**Results for point defects in crystals that contain copper: defect formation energy and maximum shift of a host atom**

The table below lists the defect formation energy and maximum shift of a host atom of 8 point defects in crystals that contain copper. I calculated all values with r2SCAN in VASP 6.6.1.

| crystal | crystal structure | defect | defect formation energy (eV) | max. shift of a host atom (Å) |
|---|---|---|---|---|
| CuS2 | Pa-3 | Cu vacancy, cell of 23 atoms | 0.49 | 0.10 |
| NiCuSb2 | P-3m1 | Cu-on-Ni antisite, cell of 36 atoms | 0.77 | 0.06 |
| CeCu2Si2 | I4/mmm | Cu-on-Ce antisite, cell of 25 atoms | 4.22 | 0.06 |
| Al4CuRu | I422 | Ru-on-Cu antisite, cell of 24 atoms | -0.34 | 0.09 |
| LiCu3 | I4/mmm | Li-on-Cu antisite (site 1 of 2), cell of 32 atoms | 0.01 | 0.04 |
| CaCuP | P6_3/mmc | Cu-on-P antisite, cell of 24 atoms | 3.53 | 0.10 |
| Al2Cu | antifluorite | Cu vacancy, cell of 23 atoms | 1.26 | 0.01 |
| Al4Cu | I4/mmm | Al-on-Cu antisite, cell of 25 atoms | 0.42 | 0.08 |

Knowing the defect formation energy of a crystal in this table tells me little about its maximum shift of a host atom. All defects here are neutral. Their energies refer to atoms exchanged with the pure elements.